A table of change in volume per atom and substitution energy for point defects in crystals that contain aluminium

For this table we took 10 point defects in crystals that contain aluminium and ran rVV10 calculations in the unnamed code to get their change in volume per atom and substitution energy.

<table>
<tr><th>crystal</th><th>crystal structure</th><th>defect</th><th>change in volume (%)</th><th>substitution energy (eV)</th></tr>
<tr><td>Al2SbP</td><td>P-4m2</td><td>Si-doped, cell of 32 atoms</td><td>-1.6</td><td>0.86</td></tr>
<tr><td>AlB5N6</td><td>Cm</td><td>C-doped, cell of 36 atoms</td><td>0.9</td><td>3.93</td></tr>
<tr><td>AlGa7Se5S3</td><td>P3m1</td><td>Ge-doped, cell of 48 atoms</td><td>0.5</td><td>1.54</td></tr>
<tr><td>LiAlO2</td><td>P4_12_12</td><td>Zn-doped, cell of 32 atoms</td><td>3.4</td><td>4.07</td></tr>
<tr><td>Al4Se3S</td><td>P3m1</td><td>Ge-doped, cell of 32 atoms</td><td>0.3</td><td>1.77</td></tr>
<tr><td>AlB6N7</td><td>R3</td><td>C-doped, cell of 56 atoms</td><td>1.0</td><td>4.14</td></tr>
<tr><td>Al2GaTe3</td><td>C2/m</td><td>Cd-doped, cell of 36 atoms</td><td>0.2</td><td>0.74</td></tr>
<tr><td>AlBP2</td><td>C2/m</td><td>S-doped, cell of 48 atoms</td><td>0.4</td><td>0.74</td></tr>
<tr><td>AlGe2SbTe5</td><td>P3m1</td><td>Cd-doped, cell of 36 atoms</td><td>0.6</td><td>0.36</td></tr>
<tr><td>Al3Ga5Se4S4</td><td>P3m1</td><td>Sb-doped, cell of 48 atoms</td><td>1.7</td><td>2.76</td></tr>
</table>

Of all the crystals, C-doped AlB6N7 had the highest substitution energy, 4.14 eV, and Cd-doped AlGe2SbTe5 had the lowest substitution energy, 0.36 eV. On the whole, substitution energy and change in volume per atom moved together here. Where the substitution energy was higher, the change in volume per atom was mostly larger. Take Si-doped Al2SbP and Cd-doped AlGe2SbTe5. Si-doped Al2SbP had a higher substitution energy (0.86 eV vs. 0.36 eV) but a smaller change in volume per atom (-1.6 % vs. 0.6 %), which went against the trend. The substitution energy alone did not settle the change in volume per atom. Zn-doped LiAlO2 at 4.07 eV and C-doped AlB6N7 at 4.14 eV were close in substitution energy, yet their changes in volume per atom were 3.4 % and 1.0 %.